The table lists the band gaps of 18 crystals of two elements, calculated with RPBE+D3 in GPAW. The crystal structures had been relaxed with PBE+D3(BJ) before these calculations. The mean atomic mass column followed directly from each formula and was not calculated.

```
crystal,mean atomic mass (u),band gap (eV)
CdTe (NiAs type),120.0,0.0
SnTe2 (P6_3mc),124.6,0.0
Sb2Te3 (R-3m),125.3,0.0
SnSe2 (P6_3mc),92.2,0.3
Bi2Te3 (R-3m),160.2,0.4
SnSe2 (CdI2 type),92.2,0.4
Sb2Se3 (Pnma),96.1,0.8
CdTe (zinc blende),120.0,0.9
CdTe (wurtzite),120.0,0.9
SnS2 (P6_3mc),60.9,1.2
SnO2 (P6_3mc),50.2,1.8
PbI2 (P6_3mc),153.7,2.3
MgBr2 (CdI2 type),61.4,4.6
BaCl2 (P-62m),69.4,4.7
BaCl2 (CdI2 type),69.4,5.2
BaCl2 (Pnma),69.4,5.2
MgCl2 (CdI2 type),31.7,5.8
BaCl2 (fluorite),69.4,5.8
```

- The series SnO2 1.8 eV, SnS2 1.2 eV, SnSe2 (P6_3mc) 0.3 eV, SnTe2 0.0 eV differed in one element only, taken down a group, and the band gap dropped at each step.
- Where the mean atomic mass was higher, the band gap was usually smaller.
- PbI2 and SnSe2 (P6_3mc) went against this tendency. PbI2 had the higher mean atomic mass (153.7 u against 92.2 u), yet its band gap (2.3 eV) was larger than that of SnSe2 (P6_3mc) (0.3 eV).
- For the 5 entries that contain chlorine, the mean band gap came to 5.3 eV. For the others it came to 1.0 eV.